## Comparison of point defects in crystals that contain zinc by calculated maximum gap near the Fermi level, substitution energy and maximum atomic spin moment

Listed below are the maximum gap near the Fermi level, substitution energy and maximum atomic spin moment of 8 point defects in crystals that contain zinc, as calculated with r2SCAN in GPAW 26.7.0.

| crystal | crystal structure | defect | max. gap near the Fermi level (eV) | substitution energy (eV) | max. spin moment of an atom (μB) |
|---|---|---|---|---|---|
| ZnO | wurtzite | Rh-doped, cell of 36 atoms | 0.372 | 3.96 | 2.159 |
| ZnTe | zinc blende | Rh-doped, cell of 32 atoms | 0.658 | 1.84 | 1.568 |
| Zn2Co3O8 | P6_3mc | Mg-doped, cell of 26 atoms | 0.464 | -2.39 | 0.693 |
| MgZn3O4 | P3m1 | Cu-doped, cell of 32 atoms | 0.521 | 5.09 | 0.685 |
| ZnCdSiGeO6 | R3 | Cu-doped, cell of 40 atoms | 2.167 | 1.93 | 0.661 |
| MgZn2O3 | P3m1 | Cu-doped, cell of 24 atoms | 0.774 | 2.69 | 0.620 |
| Zn2TeSe | R3m | Sb-doped, cell of 28 atoms | 0.891 | 3.47 | 0.205 |
| Sr2ZnN2 | I4/mmm | Sc-doped, cell of 25 atoms | 0.833 | -0.57 | 0.093 |

Values of the substitution energy range from -2.39 eV for Mg-doped Zn2Co3O8 to 5.09 eV for Cu-doped MgZn3O4. No clear relation between maximum gap near the Fermi level and substitution energy is apparent in this table.

The defect energies are stated for neutral defects, with atoms exchanged with the pure elements.